Table 1 gives calculated values of volume per atom, formation energy and band gap on the k-point mesh for 13 crystals of space group C2/c. The calculations used PBE+U and were run in VASP. Gaps under 0.1 eV are given as zero.

```
crystal,volume per atom (Å³),formation energy (eV/atom),gap on the k-point mesh (eV)
Na2CoNiO3,12.6,-1.349,1.4
Mn2InAgO6,12.6,-1.557,0.7
CoAg2F5,14.2,-1.755,0.7
Cs4Cr2O5,23.9,-1.761,1.6
Li3FeAs2O8,11.1,-2.008,2.5
LiV2CuO6,16.5,-2.147,0.7
Li2MnP2O7,13.3,-2.664,3.5
LiFe2PbF9,13.8,-2.751,3.3
NaMn2SnF9,14.0,-2.779,1.0
LiTmV2O6,11.2,-2.847,2.0
Sr3MgCrO6,13.6,-2.878,1.4
SrInCoF7,13.8,-3.071,2.6
BaScCoF7,14.6,-3.658,3.4
```

- Cs4Cr2O5 shows the largest volume per atom in the table, with 23.9 Å³. Li3FeAs2O8 lies at the other end, with 11.1 Å³.
- No systematic trend links the volume per atom to the formation energy in this set.
- CoAg2F5 and NaMn2SnF9 have nearly the same volume per atom, 14.2 Å³ and 14.0 Å³. Their formation energies differ clearly, at −1.755 eV/atom and −2.779 eV/atom.